Minimum optical phonon frequency and band gap of crystals that contain bromine

The table lists minimum optical phonon frequency and band gap for 8 crystals that contain bromine, calculated with PBEsol in Quantum ESPRESSO 7.5.

| crystal | min. optical phonon at Γ (cm⁻¹) | band gap (eV) |
|---|---|---|
| Li6Br3N (P-3m1) | 57.39 | 2.01 |
| Na3BrCl2 (I4/mmm) | 55.39 | 4.54 |
| NaBrF (I4/mmm) | 55.19 | 0.83 |
| CsBrF (I4/mmm) | 34.34 | 2.53 |
| NaBr (Cmcm) | 31.13 | 3.62 |
| Au3BrCl2 (I4/mmm) | 25.67 | 0.00 |
| CsRbGe2Br6 (Pm) | 18.33 | 2.99 |
| CsAu2Br3 (Cmcm) | -41.29 | 1.24 |

From these data, no systematic connection between band gap and minimum optical phonon frequency can be stated. Of all entries, Na3BrCl2 has the largest band gap, 4.54 eV, and Au3BrCl2 the smallest, 0.00 eV. The table gives the computed phonon frequencies. Imaginary frequencies appear with a negative sign and show that the structure, in this form, is not stable.